## Results for crystals that contain calcium: formation energy, mean nearest-neighbour distance and transverse speed of sound

This table contains formation energy, mean nearest-neighbour distance and transverse speed of sound of 12 crystals that contain calcium. The values come from SevenNet-l3i5+D3(BJ) calculations run in SevenNet.

```
crystal             formation energy (eV/atom)  mean nearest-neighbour distance (Å)  transverse speed of sound (km/s)
Ca4Hf3SnO12 (P-1)                      −3.2233                               2.1287                               3.7
Ca2TaAlO6 (P4/mmm)                     −3.0811                               2.0390                               4.3
Ca4Al6SO12 (I-43m)                     −3.0341                               1.8932                               3.5
Ca2HfSnO6 (P2_1/c)                     −2.9461                               2.1273                               3.7
CaMg4O5 (Immm)                         −2.8213                               2.1120                               5.3
Ca4HfSn3O12 (P-1)                      −2.6637                               2.1286                               3.7
NaCaBO3 (C2/c)                         −2.6098                               1.7330                               3.2
Ca8BiAs3O2 (Amm2)                      −1.7292                               2.5913                               2.7
Sr2Ca2BiSbO (I4mm)                     −1.6723                               2.7695                               2.0
Ca4BiAsO (Cmcm)                        −1.6719                               2.6267                               2.0
Ca4PdS6 (R-3c)                         −1.6498                               2.5700                               2.7
Ca8Bi3AsO2 (Amm2)                      −1.6345                               2.6402                               1.8
```

The transverse speed of sound ranges from 1.8 km/s for Ca8Bi3AsO2 to 5.3 km/s for CaMg4O5. Where the transverse speed of sound is higher, the formation energy is usually lower. CaMg4O5 and Ca4Hf3SnO12 do not follow this tendency. CaMg4O5 has the higher transverse speed of sound (5.3 km/s against 3.7 km/s), but its formation energy is higher (−2.8213 eV/atom against −3.2233 eV/atom). The comparison of Ca4HfSn3O12 with Ca4Al6SO12 runs against the tendency too: transverse speed of sound is 3.7 km/s for Ca4HfSn3O12 and 3.5 km/s for Ca4Al6SO12, so Ca4HfSn3O12 has the higher transverse speed of sound, but formation energy is −2.6637 eV/atom for Ca4HfSn3O12 and −3.0341 eV/atom for Ca4Al6SO12, which makes it higher for Ca4HfSn3O12. Averaged over the 4 entries that contain bismuth, the transverse speed of sound is 2.1 km/s, compared with 3.8 km/s for the rest.